### Computed band gaps of crystals of three elements

The table below lists band gaps for 10 crystals of three elements. These are calculated values, obtained with sX-LDA using VASP. For the structures themselves, a relaxation with r2SCAN was done first, and these calculations start from it. The mean atomic mass in the table is not a calculated result. It follows directly from the formula.

```
crystal	structure	band gap (eV)	mean atomic mass (u)
Mg2AgSb	Heusler	0.0	70
TiNiGe	half-Heusler	0.2	60
In4BiSb3	I4mm	0.0	129
CuInS2	R3m	0.0	61
CuInS2	I-42d	1.3	61
Ba2GeO4	I4/mmm	4.0	59
VGa3O7	R3m	5.0	34
Cd5Se4S	R3m	1.2	91
Cu3AgPt2	P3m1	0.0	115
CuInS2	P3m1	0.0	61
```

In most cases, a crystal whose band gap is larger has a mean atomic mass that is lower. The trend does not hold everywhere. Cd5Se4S has a larger band gap than CuInS2 (R3m) (1.2 eV vs. 0.0 eV), and still its mean atomic mass (91 u) is higher than that of CuInS2 (R3m) (61 u).